The following table holds calculated values of the density and net spin moment per atom for 13 crystals of space group C2/m that contain oxygen. The calculations were done with PBE in the unnamed plane-wave code.

```
crystal    density (g/cm³)  net moment per atom (μB)
Cr2GaAuO4             7.47                     0.725
Na2CoRuO4             5.17                     0.603
FeH4Cl2O2             2.20                     0.444
TiNbMo2O8             5.59                     0.226
V6O13                 3.86                     0.209
Sr2HfRuO6             6.95                     0.200
Cu2P2O7               3.87                     0.174
MnRu3O8               6.50                     0.148
Cd3CuO4               7.58                     0.127
KHf2TiO6              5.78                     0.100
Hf2TiNbO8             7.11                     0.082
NaFeO2                4.24                     0.000
NaCrO2                4.27                     0.000
```

Although their densities are nearly the same, 7.47 g/cm³ for Cr2GaAuO4 and 7.58 g/cm³ for Cd3CuO4, the two differ clearly in net spin moment per atom: 0.725 μB for Cr2GaAuO4, 0.127 μB for Cd3CuO4. No clear tendency is found when the net spin moment per atom is compared with the density in this set.